For this exercise I calculated the density of states near the Fermi level and net spin moment per atom of 14 crystals that contain cobalt with LDA, running FLEUR MaX-R8.1, and collected the results in the table below. All calculations start from structures relaxed with another method, PBEsol.

```
crystal,DOS within 0.2 eV of the Fermi level (states/eV per atom),net moment per atom (μB)
AlFeCo2 (Heusler),0.38,1.209
Co2Pd (CdI2 type),0.88,1.204
FeCoCuPd (Pmmm),0.86,1.195
Co3Ir (Pmm2),1.29,1.033
KCoF3 (cubic perovskite),0.90,0.600
FeCo3Cu3Mo (P-4m2),1.01,0.508
CoPdPtRu (Pmmm),1.60,0.468
MnCoB2 (Pmn2_1),0.62,0.441
Co3Au3Sn2 (R-3m),1.01,0.380
Co3Pd3Sb2 (P4mm),0.78,0.174
CoPtMo6 (Pm-3),1.22,0.131
TaCoNiIr (Pmmm),0.90,0.000
CoRu3 (Imm2),1.13,0.000
Al2CoIr (P4/mmm),0.37,0.000
```

No crystal in the table has a density of states near the Fermi level above that of CoPdPtRu (1.60 states/eV per atom) or below that of Al2CoIr (0.37 states/eV per atom). Among these crystals, knowing the net spin moment per atom tells me little about the density of states near the Fermi level. The net spin moment per atom of AlFeCo2 (1.209 μB) is close to that of Co2Pd (1.204 μB). Their densities of states near the Fermi level, 0.38 states/eV per atom and 0.88 states/eV per atom, differ clearly.